All lattice parameter a and band gap values for the 10 crystals of space group R-3m that contain chlorine below were calculated in VASP at the r2SCAN+rVV10 level.

| crystal | a (Å) | band gap (eV) |
|---|---|---|
| K2BrCl | 4.515 | 5.19 |
| YCl | 3.735 | 0.00 |
| NaCuCl2 | 3.756 | 2.06 |
| CdCl2 | 3.839 | 4.06 |
| CoCl2 | 3.518 | 1.49 |
| ZrNCl | 3.606 | 2.05 |
| FeCl2 | 3.498 | 0.00 |
| MgCl2 | 3.614 | 6.38 |
| ZrCl | 3.427 | 0.00 |
| ScCl | 3.502 | 0.00 |

In general, a larger band gap goes along with a larger lattice parameter a in this set. CoCl2 and YCl go against this: CoCl2 has the larger band gap of the two (1.49 eV against 0.00 eV), yet its lattice parameter a is smaller (3.518 Å against 3.735 Å). MgCl2 and NaCuCl2 likewise depart from the tendency, since MgCl2 has the larger band gap (6.38 eV versus 2.06 eV) while its lattice parameter a of 3.614 Å is smaller than the 3.756 Å found for NaCuCl2.